I calculated the maximum atomic spin moment and formation energy of 9 crystals that contain aluminium with PBE, using VASP, and collected the results in the table below. Unlike the other columns, the mean atomic mass needs no calculation beyond the formula.

```
crystal,mean atomic mass (u),max. spin moment of an atom (μB),formation energy (eV/atom)
V3Al2NiC (Fd-3m),39.6,0.0,-0.500
La2Al16Co9 (Immm),45.9,0.0,-0.488
TaNbAl4Co6 (Pmm2),61.3,0.7,-0.433
TaAl2CoNi8 (P4/mmm),63.6,0.4,-0.415
VAl2Ni9 (P4/mmm),52.8,0.0,-0.396
Ca3AlFe2Si3 (P6_3/mmc),38.1,1.7,-0.197
Al2CoPtMo12 (Fm-3),91.2,0.6,-0.125
AlCo8Mo3 (R3m),65.5,0.9,-0.021
Mn16Al12Hg (I-43m),48.4,3.1,0.055
```

For the 3 crystals that contain nickel, the maximum atomic spin moment averages 0.1 μB, against 1.2 μB for the remaining ones. Most crystals with a higher formation energy also come out with a larger maximum atomic spin moment. Against this tendency, the maximum atomic spin moment of VAl2Ni9 (0.0 μB) is smaller than that of TaNbAl4Co6 (0.7 μB), although VAl2Ni9 has a higher formation energy (-0.396 eV/atom against -0.433 eV/atom).